### Crystals that contain oxygen, calculated bulk modulus and mean nearest-neighbour distance

Logged here are 7 crystals that contain oxygen with their bulk modulus and mean nearest-neighbour distance, computed at the r2SCAN level using the unnamed code.

| crystal | bulk modulus (GPa) | mean nearest-neighbour distance (Å) |
|---|---|---|
| Th2SiGeO8 (I-4m2) | 172 | 1.809 |
| InCuO2 (P6_3/mmc) | 140 | 1.917 |
| NbO2 (C2/m) | 183 | 1.928 |
| LiRhO2 (R-3m) | 135 | 2.087 |
| TiBiO3 (cubic perovskite) | 192 | 2.132 |
| Ba2TaAlO6 (Fm-3m) | 178 | 2.149 |
| La2SnPbO2 (P4mm) | 63 | 2.645 |

Bulk modulus and mean nearest-neighbour distance do not appear to be connected in any clear way across these crystals. For mean nearest-neighbour distance, the extremes are La2SnPbO2 at 2.645 Å and Th2SiGeO8 at 1.809 Å, the former being the largest and the latter the smallest in the set.